### Crystals that contain lanthanum: calculated electron–phonon coupling constant and volume per atom

This table collects calculated electron–phonon coupling constant and volume per atom for 9 crystals that contain lanthanum, obtained with PBEsol in the unnamed plane-wave code. The mean atomic mass follows from the chemical formula alone.

| crystal | structure | electron–phonon coupling λ | volume per atom (Å³) | mean atomic mass (u) |
|---|---|---|---|---|
| La3AlO | Pm-3m | 0.293 | 24.55 | 91.94 |
| LaRhGe3 | I4mm | 0.335 | 19.38 | 91.94 |
| LaNiBN | P4/nmm | 0.528 | 12.64 | 55.60 |
| LaS | rock salt | 0.356 | 24.46 | 85.48 |
| LaMg3 | Fm-3m | 0.298 | 25.61 | 52.96 |
| LaS | NiAs type | 0.432 | 25.11 | 85.48 |
| LaRh3B2 | P6/mmm | 0.751 | 13.36 | 78.21 |
| LaRu2P2 | I4/mmm | 0.680 | 17.06 | 80.60 |
| LaRhSi3 | I4mm | 0.461 | 17.60 | 65.22 |

In general, the electron–phonon coupling constant is smaller where the volume per atom is larger. Compared with LaRhGe3, LaS (NiAs type) goes against the tendency. Its volume per atom is larger (25.11 Å³ against 19.38 Å³), but its electron–phonon coupling constant is larger (0.432 against 0.335). Among these crystals, the electron–phonon coupling constant is largest for LaRh3B2 (0.751) and smallest for La3AlO (0.293).